Listed below are the densities of states near the Fermi level of 17 crystals of four elements, as calculated with LAK in VASP 6.6.1. The geometries come from an earlier relaxation with PBEsol. Unlike the other columns, the mean atomic mass was not calculated but taken from the formula.

```
crystal              DOS within 0.2 eV of the Fermi level (states/eV per atom)  mean atomic mass (u)
PtIrSiGe (Pmn2_1)                                                         0.13                122.00
Hg2SnTeS2 (Imm2)                                                          0.29                118.60
HgSnAsN (R3m)                                                             0.45                102.06
CaSn2PbSe6 (P4/mmm)                                                       0.40                 95.85
SrTaP2I (Ima2)                                                            0.24                 91.48
TaNiSiGe (Pmn2_1)                                                         0.62                 85.09
Ta2Nb2WC5 (R-3m)                                                          0.35                 79.16
Sc4In2SbAs (P4/mmm)                                                       0.76                 75.77
Sr2CrFeSe6 (Fm-3m)                                                        0.53                 75.69
Al2W2BC (Amm2)                                                            0.31                 74.08
Ti2Ta2NbC5 (R3m)                                                          0.28                 61.06
BaSrRuO4 (I4mm)                                                           0.20                 55.72
Nb3CrC2N2 (Cm)                                                            0.32                 47.84
Sr2ZrNbO6 (P4/mmm)                                                        0.23                 45.54
Ca2HfNbO6 (P4/mmm)                                                        0.24                 44.75
Ti2Nb3CN4 (Immm)                                                          0.40                 44.25
Sc2MoN2O2 (P-6m2)                                                         0.43                 35.12
```

The highest density of states near the Fermi level in the table belongs to Sc4In2SbAs, at 0.76 states/eV per atom, and the lowest to PtIrSiGe, at 0.13 states/eV per atom. Between mean atomic mass and density of states near the Fermi level there is no evident trend across the listed crystals.

Some of these crystals exist only on paper. The calculations do not tell whether all of them can be made.